For 10 crystals that contain bismuth, the net spin moment per atom and degree of spin polarisation near the Fermi level were calculated with r2SCAN, using VASP, and are given in the following table. All calculations use structures relaxed beforehand with PBEsol.

```
crystal             net moment per atom (μB)  degree of spin polarisation (%)
Sr2MnBiO6 (Fm-3m)                        0.3                               11
BaCaMn2Bi4 (P4mm)                        1.1                               22
TiRuBi2O6 (P4/mmm)                       0.1                               36
LaFe2BiO6 (P4/mmm)                       0.8                               48
TiFe2BiO6 (C2/m)                         0.5                               53
CrMoBiSb3 (Pm)                           0.8                               57
Ca2ZrMnBi4 (P-4m2)                       0.4                               58
InCo6BiN2 (P4/mmm)                       0.6                               61
SmInRh2Bi (I4mm)                         1.2                               62
PrBi2IO4 (P4/mmm)                        0.2                               93
```

With respect to the net spin moment per atom, the extremes are SmInRh2Bi at 1.2 μB and TiRuBi2O6 at 0.1 μB. Within this table, the degree of spin polarisation near the Fermi level and the net spin moment per atom show no clear relation. The 5 crystals that contain oxygen have a mean net spin moment per atom of 0.4 μB. For the remaining crystals the mean is 0.8 μB. For InCo6BiN2 and SmInRh2Bi, nearly equal values of degree of spin polarisation near the Fermi level (61 %, 62 %) are accompanied by clearly different values of net spin moment per atom (0.6 μB, 1.2 μB).

It should be kept in mind that these calculations say nothing about whether all of the crystals can be made. Several of them exist only on paper.